Calculations with PBEsol in GPAW 26.7.0 give the band gap, ionisation energy and electron affinity for the 10 single layers in the table below. Before these calculations, the structures were relaxed with a different method, r2SCAN.

```
crystal     band gap (eV)  ionisation energy (eV)  electron affinity (eV)
MnSb2F12            1.864                    7.68                     5.8
Ga3TeSeS            1.690                    5.45                     3.8
W2MoS6              1.573                    5.80                     4.2
Pt2SnTe4S2          1.122                    5.27                     4.1
Bi2Te3              1.036                    5.14                     4.1
ZrHf2TiS8           0.719                    6.29                     5.6
Hf3TiS8             0.707                    6.28                     5.6
Zr2HfTiS8           0.704                    6.31                     5.6
BiSbTe2Se           0.700                    5.09                     4.4
Zr3TiS8             0.684                    6.32                     5.6
```

In most of the table, the ionisation energy grows with the electron affinity, so that a larger electron affinity tends to come with a higher ionisation energy. BiSbTe2Se and Ga3TeSeS go against the tendency. Although the electron affinity of BiSbTe2Se is larger (4.4 eV versus 3.8 eV), its ionisation energy is lower than that of Ga3TeSeS (5.09 eV versus 5.45 eV). The 4 crystals that contain tellurium have a mean electron affinity of 4.1 eV, the others one of 5.4 eV.